We calculated maximum atomic spin moment, gap between filled and empty levels, change in volume per atom and distance to the site's neighbours for 7 point defects in crystals that contain oxygen with PBEsol. The unnamed code was used for all runs. The results are listed below.

| crystal | crystal structure | defect | max. spin moment of an atom (μB) | gap between filled and empty levels (eV) | change in volume (%) | mean distance to neighbours (Å) |
|---|---|---|---|---|---|---|
| TaNbO5 | P2/m | N-doped, cell of 28 atoms | 0.55 | 0.94 | 0.651 | 1.98 |
| La2O3 | C2/m | 16.7% Ba, −4.5% biaxial strain in the (11-20) plane | 0.48 | 0.27 | 4.304 | 2.68 |
| MgSiO3 | Cmcm | 25% Bi | 0.37 | 0.21 | 27.493 | 2.37 |
| In2Ge2O7 | Fd-3m | B-doped, cell of 44 atoms | 0.27 | 0.00 | 0.556 | 2.12 |
| Mg2SiO4 | P-3m1 | 25% In | 0.23 | 0.00 | 4.050 | 2.03 |
| GaCuO2 | Pna2_1 | Pb-doped, cell of 32 atoms | 0.23 | 0.04 | 3.630 | 2.58 |
| AlIn2Cu3O6 | C2/m | Zn-doped, cell of 36 atoms | 0.10 | 0.00 | -1.952 | 2.11 |

Crystals with a larger maximum atomic spin moment mostly have a larger gap between filled and empty levels as well. Compare B-doped In2Ge2O7 with Pb-doped GaCuO2. The maximum atomic spin moment is 0.27 μB for B-doped In2Ge2O7 and 0.23 μB for Pb-doped GaCuO2. The gap between filled and empty levels is 0.00 eV for B-doped In2Ge2O7 and 0.04 eV for Pb-doped GaCuO2, so B-doped In2Ge2O7 has the smaller gap between filled and empty levels despite its larger maximum atomic spin moment.